For 6 crystals of space group Cmm2 that contain arsenic, the band gap, lattice parameter b, formation energy and volume per atom were calculated with r2SCAN, using the unnamed plane-wave code, and are collected in the table below. Calculations of this kind do not show whether all of these crystals can be made, and some of them exist only on paper.

```
crystal	band gap (eV)	b (Å)	formation energy (eV/atom)	volume per atom (Å³)
Mg2Sb3AsO12	1.85	6.53	-1.873	10.74
AlGa3As2N2	0.00	7.21	-0.338	16.24
AlGa3Sb2As2	0.46	8.36	-0.335	25.82
Al2In2Sb3As	0.56	8.84	-0.289	30.40
Cu3AsSe2S2	0.00	7.69	-0.233	19.77
AlGa3Bi2As2	0.00	8.48	-0.192	27.16
```

Here the lattice parameter b and the volume per atom rank the crystals identically. There is no crystal out of place. With 30.40 Å³, the volume per atom of Al2In2Sb3As is the largest in the table. The volume per atom of Mg2Sb3AsO12, 10.74 Å³, is the smallest.